# Electron affinity and surface energy in films with (001) faces

Here are 18 films with (001) faces, each with its electron affinity and surface energy as calculated by HSE06. The calculations were run in the unnamed code.

```json
[
  {"crystal": "BaTiS4(001)", "crystal structure": "C2/c", "film": "11.1 Å", "electron affinity (eV)": 3.53, "surface energy (J/m²)": 0.2},
  {"crystal": "SrGeF6(001)", "crystal structure": "Fm-3m", "film": "12.6 Å", "electron affinity (eV)": 2.26, "surface energy (J/m²)": 0.3},
  {"crystal": "Sr5TeSe4(001)", "crystal structure": "I4/m", "film": "9.4 Å", "electron affinity (eV)": 1.94, "surface energy (J/m²)": 0.3},
  {"crystal": "ScVO4(001)", "crystal structure": "I4_1/a", "film": "5.3 Å", "electron affinity (eV)": 4.27, "surface energy (J/m²)": 0.5},
  {"crystal": "Li2O(001)", "crystal structure": "Pnma", "film": "5.8 Å", "electron affinity (eV)": 0.89, "surface energy (J/m²)": 0.5},
  {"crystal": "Bi2SO2(001)", "crystal structure": "Pnnm", "film": "9.5 Å", "electron affinity (eV)": 3.86, "surface energy (J/m²)": 0.6},
  {"crystal": "AlSiP3(001)", "crystal structure": "Pnma", "film": "12.1 Å", "electron affinity (eV)": 4.50, "surface energy (J/m²)": 0.7},
  {"crystal": "CuWO4(001)", "crystal structure": "P2/c", "film": "7.5 Å", "electron affinity (eV)": 6.11, "surface energy (J/m²)": 0.8},
  {"crystal": "SrCoGe2O6(001)", "crystal structure": "C2/c", "film": "7.9 Å", "electron affinity (eV)": 2.62, "surface energy (J/m²)": 0.8},
  {"crystal": "ZnMoO4(001)", "crystal structure": "P2/c", "film": "7.3 Å", "electron affinity (eV)": 4.73, "surface energy (J/m²)": 0.8},
  {"crystal": "Nb2Cu3O8(001)", "crystal structure": "P-1", "film": "17.3 Å", "electron affinity (eV)": 5.66, "surface energy (J/m²)": 0.8},
  {"crystal": "LaAs2(001)", "crystal structure": "P2_1/c", "film": "5.1 Å", "electron affinity (eV)": 3.07, "surface energy (J/m²)": 1.0},
  {"crystal": "LaBiO4(001)", "crystal structure": "C2/c", "film": "10.3 Å", "electron affinity (eV)": 4.40, "surface energy (J/m²)": 1.0},
  {"crystal": "Mg4VO5(001)", "crystal structure": "I4/m", "film": "4.2 Å", "electron affinity (eV)": 1.50, "surface energy (J/m²)": 1.0},
  {"crystal": "Ca2PN3(001)", "crystal structure": "Cmce", "film": "5.6 Å", "electron affinity (eV)": 1.51, "surface energy (J/m²)": 1.2},
  {"crystal": "NbGaO4(001)", "crystal structure": "P2/c", "film": "9.9 Å", "electron affinity (eV)": 3.75, "surface energy (J/m²)": 1.3},
  {"crystal": "TaGaO4(001)", "crystal structure": "P2/c", "film": "12.4 Å", "electron affinity (eV)": 3.30, "surface energy (J/m²)": 1.5},
  {"crystal": "GeN2(001)", "crystal structure": "Pa-3", "film": "9.4 Å", "electron affinity (eV)": 3.14, "surface energy (J/m²)": 1.8}
]
```

Among these crystals, no consistent link between the electron affinity and the surface energy stands out. Of all the crystals in the table, GeN2(001) has the highest surface energy, at 1.8 J/m², and BaTiS4(001) has the lowest, at 0.2 J/m².